Crystals with the cubic perovskite structure that contain bromine: density and lattice parameter a

We calculated the density and lattice parameter a of 14 crystals with the cubic perovskite structure that contain bromine. The method was PET-MAD-S 1.6, and the program was UPET 0.3.1. The mean atomic mass in the table comes from the formula alone. No calculation was needed for it.

| crystal | density (g/cm³) | mean atomic mass (u) | a (Å) |
|---|---|---|---|
| TlHgBr3 | 6.4 | 128.94 | 5.52 |
| CsPbBr3 | 4.6 | 115.96 | 5.94 |
| CsHgBr3 | 5.4 | 114.64 | 5.59 |
| CsSnBr3 | 4.1 | 98.27 | 5.82 |
| CsCdBr3 | 4.8 | 97.01 | 5.53 |
| CaTlBr3 | 4.5 | 96.83 | 5.63 |
| KHgBr3 | 4.7 | 95.88 | 5.54 |
| NaHgBr3 | 4.6 | 92.66 | 5.52 |
| LiPbBr3 | 3.7 | 90.77 | 5.89 |
| CsGeBr3 | 4.3 | 89.05 | 5.54 |
| CsScBr3 | 4.3 | 83.52 | 5.43 |
| CsCaBr3 | 3.7 | 82.54 | 5.71 |
| NaCaBr3 | 2.8 | 60.56 | 5.63 |
| CaLiBr3 | 2.7 | 57.35 | 5.63 |

There is a tendency for density and mean atomic mass to move in the same direction. Crystals with a higher density mostly show a higher mean atomic mass. Compare NaHgBr3 with CsSnBr3. The density is 4.6 g/cm³ for NaHgBr3 and 4.1 g/cm³ for CsSnBr3. The mean atomic mass, however, is 92.66 u for NaHgBr3 and 98.27 u for CsSnBr3, so that of NaHgBr3 is lower. The heavier atoms of CsSnBr3 do not make it the denser crystal. Each atom takes up more room, with 39.5 Å³ against 33.6 Å³ for NaHgBr3. This difference in volume fully accounts for the lower density of CsSnBr3. Consider CsGeBr3 4.3 g/cm³, CsSnBr3 4.1 g/cm³, CsPbBr3 4.6 g/cm³. Here one element is replaced by the next one down its group, but the density does not follow a single trend.